# Films with (101) faces that contain silicon: calculated mean nearest-neighbour distance and work function

The table lists the mean nearest-neighbour distance and work function of 13 films with (101) faces that contain silicon, as calculated with r2SCAN in the unnamed plane-wave code.

```
crystal	crystal structure	film	mean nearest-neighbour distance (Å)	work function (eV)
Th3Si2(101)	P4/mbm	5.4 Å	2.7675	3.11
Zr2Hf13Si10(101)	–	8 Å, Zr at the surface	2.5998	3.63
Zr2Ta10Si3(101)	–	10 Å, Zr at the surface	2.5961	3.67
Hf3Si2(101)	P4/mbm	8.0 Å	2.6051	3.76
Hf13Ti2Si10(101)	–	8 Å, Ti at the surface	2.5880	3.90
Ta2Si(101)	–	10 Å, Si at the surface	2.5712	3.96
Hf13Ta2Si10(101)	–	8 Å, Ta at the surface	2.5871	4.02
Ta10Si3Pb2(101)	–	10 Å, Pb at the surface	2.6032	4.02
VMo4Si2Ge(101)	I4/mcm	6.5 Å	2.5265	4.29
Ta10Ni2Si3(101)	–	10 Å, Ni at the surface	2.5459	4.34
Co2SiSn3(101)	–	8 Å, Si at the surface	2.4600	4.64
NiRuSi4(101)	P4/mmm	9.5 Å	2.3267	5.12
CoIrSi4(101)	P4/mmm	12.8 Å	2.2853	5.15
```

The mean nearest-neighbour distance is largest for Th3Si2(101), at 2.7675 Å, and smallest for CoIrSi4(101), at 2.2853 Å. Crystals with a larger mean nearest-neighbour distance tend to have a smaller work function. The tendency does not hold for every pair. For Ta10Si3Pb2(101), the mean nearest-neighbour distance is larger than for Hf13Ti2Si10(101) (2.6032 Å and 2.5880 Å), but the work function is larger (4.02 eV and 3.90 eV).